The following table gives work function, band gap and surface energy for 7 films that contain zinc. Each value is a calculated one. The method is PBEsol, and the program is VASP.

```json
[
  {"crystal": "KZnBi(100)", "crystal structure": "P4/nmm", "film": "11.8 Å", "work function (eV)": 3.103, "band gap (eV)": 0.00, "surface energy (J/m²)": 0.29},
  {"crystal": "ZnCu2(001)", "crystal structure": "Cmcm", "film": "7.4 Å", "work function (eV)": 4.564, "band gap (eV)": 0.00, "surface energy (J/m²)": 1.58},
  {"crystal": "Sr3Zn4Sb4(110)", "crystal structure": "Immm", "film": "6.6 Å", "work function (eV)": 3.176, "band gap (eV)": 0.00, "surface energy (J/m²)": 0.37},
  {"crystal": "ZnSnBi2(11-20)", "crystal structure": "R3m", "film": "6.9 Å", "work function (eV)": 4.499, "band gap (eV)": 0.00, "surface energy (J/m²)": 0.40},
  {"crystal": "ZnCdO2(010)", "crystal structure": "Pmn2_1", "film": "18.3 Å", "work function (eV)": 5.561, "band gap (eV)": 0.00, "surface energy (J/m²)": 2.15},
  {"crystal": "ZnIr2B2(101)", "crystal structure": "I4/mmm", "film": "11.5 Å", "work function (eV)": 4.679, "band gap (eV)": 0.00, "surface energy (J/m²)": 2.57},
  {"crystal": "Ca2ZnN2(100)", "crystal structure": "I4/mmm", "film": "5.3 Å", "work function (eV)": 3.509, "band gap (eV)": 0.00, "surface energy (J/m²)": 1.47}
]
```

Of all crystals here, ZnIr2B2(101) has the highest surface energy, with 2.57 J/m². At the other end is KZnBi(100), with 0.29 J/m². There is a trend between the work function and the surface energy. Crystals with a larger work function mostly show a higher surface energy. An exception is ZnSnBi2(11-20). Its work function of 4.499 eV is larger than the 3.509 eV of Ca2ZnN2(100). Its surface energy of 0.40 J/m² is lower than the 1.47 J/m² of Ca2ZnN2(100). With 4.564 eV and 4.499 eV, ZnCu2(001) and ZnSnBi2(11-20) hardly differ in work function. In surface energy they clearly do, with 1.58 J/m² and 0.40 J/m².